The table gives density of states near the Fermi level and Fermi velocity for 7 crystals that contain tantalum, calculated with LDA in SIESTA. Structures come from an earlier relaxation with PBEsol. Unlike the other columns, mean atomic mass is taken from the formula, not calculated.

```json
[
  {"crystal": "TaAl2Pt", "structure": "I4/mmm", "DOS within 0.2 eV of the Fermi level (states/eV per atom)": 0.574, "mean Fermi velocity (×10⁵ m/s)": 3.56, "mean atomic mass (u)": 107},
  {"crystal": "HfTaN2", "structure": "P-6m2", "DOS within 0.2 eV of the Fermi level (states/eV per atom)": 0.315, "mean Fermi velocity (×10⁵ m/s)": 5.02, "mean atomic mass (u)": 97},
  {"crystal": "HfTaCN", "structure": "R3m", "DOS within 0.2 eV of the Fermi level (states/eV per atom)": 0.286, "mean Fermi velocity (×10⁵ m/s)": 7.87, "mean atomic mass (u)": 96},
  {"crystal": "HfTaCN", "structure": "P4/mmm", "DOS within 0.2 eV of the Fermi level (states/eV per atom)": 0.308, "mean Fermi velocity (×10⁵ m/s)": 9.21, "mean atomic mass (u)": 96},
  {"crystal": "ZrTaCN", "structure": "P4/mmm", "DOS within 0.2 eV of the Fermi level (states/eV per atom)": 0.319, "mean Fermi velocity (×10⁵ m/s)": 8.94, "mean atomic mass (u)": 75},
  {"crystal": "TiTaCN", "structure": "P4/mmm", "DOS within 0.2 eV of the Fermi level (states/eV per atom)": 0.356, "mean Fermi velocity (×10⁵ m/s)": 7.72, "mean atomic mass (u)": 64},
  {"crystal": "TaSiC2", "structure": "P-4m2", "DOS within 0.2 eV of the Fermi level (states/eV per atom)": 0.511, "mean Fermi velocity (×10⁵ m/s)": 4.13, "mean atomic mass (u)": 58}
]
```

The density of states near the Fermi level is highest for TaAl2Pt and lowest for HfTaCN (R3m). As a rule, though not in every case, the crystals with a higher density of states near the Fermi level have a lower Fermi velocity. An exception is HfTaCN (P4/mmm). Its density of states near the Fermi level, 0.308 states/eV per atom, is higher than that of HfTaCN (R3m), 0.286 states/eV per atom, but its Fermi velocity, 9.21 ×10⁵ m/s, is higher than the 7.87 ×10⁵ m/s of HfTaCN (R3m). HfTaN2 and ZrTaCN match in density of states near the Fermi level (0.315 states/eV per atom against 0.319 states/eV per atom) but not in Fermi velocity (5.02 ×10⁵ m/s against 8.94 ×10⁵ m/s).